### Crystals that contain cadmium compared by band gaps

For 13 crystals that contain cadmium, the table gives band gaps. The values come from PBE+D3 calculations that I run in Quantum ESPRESSO 7.5. The geometries are those relaxed with PBEsol, a separate step with another method. The mean atomic mass is taken from the formula, not from the calculations.

```
crystal             band gap (eV)  mean atomic mass (u)
CdHgTeSe (Amm2)               0.0                 129.9
Cd6Te5Se (Cm)                 0.6                 116.0
ZnCdTe2 (P3m1)                0.8                 108.2
Cd2TeSe (P-4m2)               0.5                 107.8
CdSn2As2 (R-3m)               0.0                  99.9
CdAs2 (I4_122)                0.3                  87.4
ZnCdSe2 (P3m1)                0.7                  83.9
Mg3Cd2Te2Se3 (R3m)            0.6                  79.0
Ba5CdO6 (Pmmm)                1.5                  74.6
CdS (zinc blende)             1.1                  72.2
ZnCd2SeS2 (Imm2)              1.2                  72.2
Ba3Sr2CdO6 (Pmmm)             0.9                  66.3
CdZnS2 (P3m1)                 1.4                  60.5
```

I see a tendency for the mean atomic mass to be lower in crystals whose band gap is larger. Against this tendency, Cd6Te5Se has a larger band gap than CdSn2As2 (0.6 eV against 0.0 eV) and yet a higher mean atomic mass (116.0 u against 99.9 u). The crystals that contain sulfur (3 of them) have a mean band gap of 1.2 eV, the others one of 0.6 eV.